**Defect formation energy, outward shift of the neighbours and maximum shift of a host atom of point defects in crystals that contain scandium**

For 10 point defects in crystals that contain scandium, the defect formation energy, outward shift of the neighbours and maximum shift of a host atom given below were calculated with PBEsol, using Quantum ESPRESSO 7.5.

```
crystal	crystal structure	defect	defect formation energy (eV)	mean outward shift of neighbours (Å)	max. shift of a host atom (Å)
YSc2GaN4	Pmmm	Sc vacancy, cell of 31 atoms	9.103	0.14	0.2
Sc3InN4	P4/mmm	Sc vacancy (site 2 of 2), cell of 31 atoms	9.596	0.13	0.2
Sc3AlN4	Pm-3m	Sc vacancy, cell of 31 atoms	9.557	0.09	0.1
Y3ScIn2N6	Pmmm	N vacancy (next to 4 In and 2 Y), cell of 23 atoms	1.338	0.03	0.1
YSc	WC type	Y vacancy, −2.4% biaxial strain in the (0001) plane, cell of 35 atoms	1.708	-0.02	0.0
MgSc	R-3m	Mg vacancy, cell of 31 atoms	1.703	-0.02	0.0
ScTiN2	R-3m	Ti-on-Sc antisite, cell of 28 atoms	0.463	-0.04	0.0
ScAuSi	P-6m2	Sc vacancy (site 2 of 2), cell of 23 atoms	2.917	-0.05	0.1
ScIr2	cubic Laves	Ir-on-Sc antisite, cell of 24 atoms	1.549	-0.06	0.2
Y2Sc2InN5	C2/m	Sc-on-Y antisite, cell of 30 atoms	-0.329	-0.07	0.1
```

Where the defect formation energy is higher, the outward shift of the neighbours is mostly larger too. Although the Sc vacancy in ScAuSi has a higher defect formation energy than the N vacancy in Y3ScIn2N6 (2.917 eV and 1.338 eV), its outward shift of the neighbours of -0.05 Å is smaller than the 0.03 Å of the N vacancy in Y3ScIn2N6. Of the crystals listed, the Sc vacancy in Sc3InN4 has the highest defect formation energy (9.596 eV) and the Sc-on-Y antisite in Y2Sc2InN5 the lowest (-0.329 eV). All defects are neutral, and their energies refer to atoms exchanged with the pure elements.